Computed with r2SCAN (VASP 6.6.1): Young's modulus, transverse speed of sound and minimum optical phonon frequency for 9 crystals that contain palladium.

| crystal | structure | Young's modulus (GPa) | transverse speed of sound (km/s) | min. optical phonon at Γ (cm⁻¹) |
|---|---|---|---|---|
| Cs2PdF6 | Fm-3m | 20.65 | 1.3 | 64.86 |
| NiPd | P4/mmm | 205.06 | 2.7 | 187.47 |
| ScPd3 | Cu3Au type | 173.83 | 2.6 | 133.64 |
| HgPd | P4/mmm | 90.85 | 1.5 | 114.63 |
| K2PdAs2 | Cmcm | 31.76 | 1.8 | 44.43 |
| SrPd2 | cubic Laves | 93.41 | 2.1 | 80.90 |
| K2PdCl4 | P4/mmm | 23.00 | 1.9 | 88.79 |
| AuPd3 | Cu3Au type | 132.85 | 1.9 | 120.31 |
| PdTe | NiAs type | 54.29 | 1.5 | 72.99 |

- NiPd tops the table in minimum optical phonon frequency with 187.47 cm⁻¹, while K2PdAs2 sits at the bottom with 44.43 cm⁻¹.
- The minimum optical phonon frequency and the Young's modulus tend to move together: higher minimum optical phonon frequency, higher Young's modulus.
- One exception is K2PdCl4. Its minimum optical phonon frequency is higher than that of PdTe (88.79 cm⁻¹ vs 72.99 cm⁻¹), but its Young's modulus is lower (23.00 GPa vs 54.29 GPa).